# Crystals with the cubic Laves structure: calculated bulk modulus, formation energy and volume per atom

Calculations with PBEsol in GPAW have given us the bulk modulus, formation energy and volume per atom of 7 crystals with the cubic Laves structure, which are set out in the table below. The column for mean atomic mass is derived from the formulas alone and required no calculation.

```
crystal  bulk modulus (GPa)  mean atomic mass (u)  formation energy (eV/atom)  volume per atom (Å³)
SrAl2                  51.6                  47.2                     −0.2711                 23.08
TiZn2                 122.8                  59.5                     −0.2159                 14.44
BaAl2                  46.7                  63.8                     −0.2423                 24.88
ZrZn2                 118.8                  74.0                     −0.3151                 16.03
HfZn2                 125.7                 103.1                     −0.2388                 15.78
RbBi2                  32.5                 167.8                     −0.3072                 36.04
CsBi2                  31.6                 183.6                     −0.3287                 37.25
```

Of all the entries, CsBi2 shows the largest volume per atom, namely 37.25 Å³, and TiZn2 the smallest, namely 14.44 Å³. On the whole, crystals with a larger volume per atom tend to have a lower bulk modulus, although the trend is not without exceptions.

This tendency does not hold everywhere. HfZn2 has a larger volume per atom than TiZn2 (15.78 Å³ against 14.44 Å³), yet its bulk modulus of 125.7 GPa is higher than the 122.8 GPa of TiZn2. If we group together the 3 crystals that contain zinc, their mean volume per atom comes to 15.42 Å³, while the other crystals average 30.31 Å³.